### Crystals that contain germanium: elastic constant C44 and elastic constant C11

The table lists the elastic constant C44 and elastic constant C11 of 11 crystals that contain germanium, all calculated with rigid-ion Morse in LAMMPS 22 Jul 2025.

```
crystal        structure  C44 (GPa)  C11 (GPa)
Mg4GeSnO8           P3m1       20.2        114
GeO2                 R32       27.4         51
Ba6GeO8            Fm-3m       29.6        125
Sr6GeO8            Fm-3m       39.4        153
GeO2               Fd-3m       51.4        140
Ca6GeO8            Fm-3m       57.0        227
Mg4Ti2SiGeO12         R3       58.6        347
Mg2GeO4            I-42d       60.3        118
Ba2Zr2Ge3O12         R-3       65.0        260
GeO2                Pa-3      120.5        462
Sr2TiGeO6          Fm-3m      140.7        270
```

The highest elastic constant C44 belongs to Sr2TiGeO6 (140.7 GPa) and the lowest to Mg4GeSnO8 (20.2 GPa). On the whole, the elastic constant C44 is higher where the elastic constant C11 is higher.

Sr6GeO8 and Mg2GeO4 do not fit the pattern. With 153 GPa, Sr6GeO8 has a higher elastic constant C11 than Mg2GeO4 with 118 GPa, yet the elastic constant C44 of Sr6GeO8 (39.4 GPa) is lower than that of Mg2GeO4 (60.3 GPa). Replacing one element by the next member down its group lowers the elastic constant C44 each time (Ca6GeO8 57.0 GPa, Sr6GeO8 39.4 GPa, Ba6GeO8 29.6 GPa).